The table below gives calculated values of the electron affinity, ionisation energy, mean nearest-neighbour distance and minimum direct gap for 11 sheets that contain sulfur. All calculations used HSE06+D3 as implemented in VASP.

| crystal | form | electron affinity (eV) | ionisation energy (eV) | mean nearest-neighbour distance (Å) | minimum direct gap (eV) |
|---|---|---|---|---|---|
| SbS2 | 4 layers | 3.422 | 5.14 | 2.30 | 1.73 |
| InSbS | 4 layers | 3.644 | 5.42 | 2.62 | 2.00 |
| As2Te2S | parallel, Te over S | 3.872 | 5.07 | 2.73 | 1.31 |
| SiS | single layer | 4.437 | 5.51 | 2.14 | 1.08 |
| InS | 4 layers | 4.454 | 6.41 | 2.52 | 1.95 |
| ZrS3 | single layer | 4.561 | 6.59 | 2.32 | 2.04 |
| SiS2 | turned 180°, S over a deeper S | 4.766 | 7.02 | 2.29 | 2.92 |
| V2Pd3S8 | single layer | 4.791 | 7.57 | 2.16 | 2.79 |
| SnS2 | single layer | 4.859 | 7.40 | 2.56 | 2.82 |
| PdPt3S8 | single layer | 4.919 | 6.95 | 2.37 | 2.22 |
| ZrHf4S10 | 2 layers | 5.010 | 7.00 | 2.53 | 2.03 |

- The electron affinity ranges from 3.422 eV for SbS2 to 5.010 eV for ZrHf4S10.
- Across the table, electron affinity and ionisation energy broadly rise together.
- Exceptions do occur. ZrHf4S10 has a larger electron affinity than V2Pd3S8 (5.010 eV against 4.791 eV), yet its ionisation energy is lower (7.00 eV against 7.57 eV).